Summary of computed Debye temperature, elastic constant C11 and formation energy for crystals of three elements

Calculations with PET-MAD-S 1.6, carried out in UPET 0.3.1, gave the Debye temperature, elastic constant C11 and formation energy of 8 crystals of three elements shown in the table.

```
crystal      structure  elastic Debye temperature (K)  C11 (GPa)  formation energy (eV/atom)
GeSn6Pb9           R3m                            139       58.9                        0.14
InIrAs    half-Heusler                            150      155.3                       -0.14
YPdGe     half-Heusler                            254      139.5                       -0.85
TiCu4Ag          F-43m                            385      196.3                       -0.06
Ti2RuMo         P4/mmm                            387      298.8                       -0.47
Hf3Nb2C5        I4/mmm                            582      480.6                       -0.96
Ti2NbN3          P-3m1                            705      424.1                       -1.71
Ti3TaC4          Pm-3m                            735      539.5                       -1.02
```

The formation energy was highest for GeSn6Pb9 (0.14 eV/atom) and lowest for Ti2NbN3 (-1.71 eV/atom). When the crystals were compared pairwise, the one with the higher Debye temperature usually had the lower formation energy. An exception was TiCu4Ag, whose Debye temperature of 385 K exceeded the 150 K of InIrAs, while its formation energy of -0.06 eV/atom was higher than the -0.14 eV/atom of InIrAs.